Calculated minimum direct gaps for crystals of space group F-43m

Table of minimum direct gaps for 10 crystals of space group F-43m. The calculations were done in GPAW 26.7.0 with revPBE. Structures come from an earlier relaxation with PBE. For the mean atomic mass, the formula is all we need, so it isn't a result of the calculations.

| crystal | minimum direct gap (eV) | mean atomic mass (u) |
|---|---|---|
| CaSO4 | 5.05 | 22.69 |
| MgCdCo4O8 | 0.64 | 35.75 |
| CdCo4HgO8 | 0.59 | 48.34 |
| TlClO4 | 4.71 | 50.64 |
| NaSrLaWO6 | 2.59 | 52.94 |
| KSrLaWO6 | 2.62 | 54.55 |
| RbSrLaWO6 | 2.61 | 59.18 |
| KSrHfBiO6 | 1.43 | 61.02 |
| CsRbPtCl6 | 1.99 | 69.57 |
| PtTeS | 0.84 | 118.25 |

The minimum direct gap runs from 0.59 eV for CdCo4HgO8 up to 5.05 eV for CaSO4. Sorting by minimum direct gap leaves the mean atomic mass column without any clear trend. In the series NaSrLaWO6 2.59 eV, KSrLaWO6 2.62 eV, RbSrLaWO6 2.61 eV, one element moves down its group, but the minimum direct gap neither rises nor falls all the way.